For 11 crystals of space group P4/m, the maximum zone-centre phonon frequency without LO shift and elastic constant C11 given below were obtained from PET-OMAD-S calculations performed with UPET.

\begin{tabular}{lrr}
\hline
crystal & max. phonon at Γ, no LO shift (cm⁻¹) & C11 (GPa) \\
\hline
SrTiB4C4 & 1376 & 504 \\
SrHfB4C4 & 1354 & 515 \\
SrZrB4C4 & 1342 & 506 \\
SrScB4C4 & 1335 & 471 \\
Li2TaNbO6 & 866 & 240 \\
Li2WSnO6 & 860 & 215 \\
Li2TaSbO6 & 849 & 245 \\
Y4Pd4SiBi & 196 & 126 \\
Y4GaPd4Bi & 190 & 122 \\
Y4InPd4Bi & 177 & 126 \\
Cs2SnPbI6 & 109 & 21 \\
\hline
\end{tabular}

There is a tendency for the maximum zone-centre phonon frequency without LO shift to increase along with the elastic constant C11: crystals with a higher elastic constant C11 mostly have a higher maximum zone-centre phonon frequency without LO shift. An exception is SrHfB4C4: its elastic constant C11 (515 GPa) is higher than that of SrTiB4C4 (504 GPa), yet its maximum zone-centre phonon frequency without LO shift (1354 cm⁻¹) is lower than that of SrTiB4C4 (1376 cm⁻¹).